## Mean nearest-neighbour distance, shear modulus and longitudinal speed of sound of crystals of space group C2/m that contain oxygen

With PBE in VASP, the mean nearest-neighbour distance, shear modulus and longitudinal speed of sound were calculated for 10 crystals of space group C2/m that contain oxygen. The results are listed in the table.

| crystal | mean nearest-neighbour distance (Å) | shear modulus (GPa) | longitudinal speed of sound (km/s) |
|---|---|---|---|
| InCu7O4 | 1.9123 | 7.9 | 3.947 |
| ZnAg2SnO4 | 2.0964 | 31.9 | 4.710 |
| Ba2TaBiO6 | 2.1929 | 45.9 | 4.845 |
| MnCdO2 | 2.2437 | 40.9 | 5.333 |
| NaMnO2 | 2.0450 | 55.4 | 6.251 |
| NaNiO2 | 2.0230 | 62.6 | 6.455 |
| MgGeO3 | 1.8692 | 67.1 | 6.914 |
| Na2LiCo3O6 | 2.0141 | 85.3 | 7.229 |
| Mg3Zn2O5 | 2.1295 | 89.4 | 7.592 |
| Al2Ga2SiO8 | 1.8316 | 97.2 | 8.318 |

Of all entries, the longitudinal speed of sound of Al2Ga2SiO8 is highest (8.318 km/s). That of InCu7O4 is lowest (3.947 km/s). In most cases, a higher longitudinal speed of sound goes with a higher shear modulus. Exceptions may occur. Against this tendency, the shear modulus of MnCdO2 (40.9 GPa) is lower than that of Ba2TaBiO6 (45.9 GPa), although MnCdO2 has a higher longitudinal speed of sound (5.333 km/s against 4.845 km/s).